**Crystals that contain tantalum compared by density, volume per atom, formation energy and density of states near the Fermi level**

We calculated the density, volume per atom, formation energy and density of states near the Fermi level of 8 crystals that contain tantalum with optB88-vdW, using CP2K, and list them in the table.

| crystal | structure | density (g/cm³) | volume per atom (Å³) | formation energy (eV/atom) | DOS within 0.2 eV of the Fermi level (states/eV per atom) |
|---|---|---|---|---|---|
| HfTaSi | P4/nmm | 12.0 | 17.9 | -0.60 | 0.4 |
| TaS2 | CdI2 type | 6.9 | 19.7 | -1.30 | 0.5 |
| TiTaSi | P4/nmm | 8.5 | 16.7 | -0.45 | 0.6 |
| ZrTa2N3 | P-3m1 | 12.3 | 11.2 | -1.48 | 0.4 |
| ZrTaSi | P4/nmm | 9.1 | 18.3 | -0.66 | 0.5 |
| TaNbCN | R3m | 11.2 | 11.1 | -1.03 | 0.3 |
| TaW2N3 | R32 | 15.6 | 10.5 | -0.70 | 0.5 |
| ZrTaCN | R3m | 10.6 | 11.7 | -1.34 | 0.3 |

Of the crystals in the table, TaW2N3 has the highest density, at 15.6 g/cm³, while TaS2 has the lowest, at 6.9 g/cm³. On the whole, the volume per atom is smaller where the density is higher, although the rule is not strict. Not every pair fits, however. Compared with ZrTaCN, HfTaSi has the higher density, 12.0 g/cm³ against 10.6 g/cm³, and still its volume per atom of 17.9 Å³ is larger than the 11.7 Å³ of ZrTaCN. Although HfTaSi has the larger volume per atom, it is the denser of the two, because its atoms are heavier on average: 129.17 u against 74.55 u for ZrTaCN. Since density is the mean atomic mass divided by the volume per atom, this heavier mass is what outweighs the extra room. If we separate the 4 crystals that contain nitrogen from the rest, their mean density is 12.4 g/cm³, compared with 9.1 g/cm³ for the rest.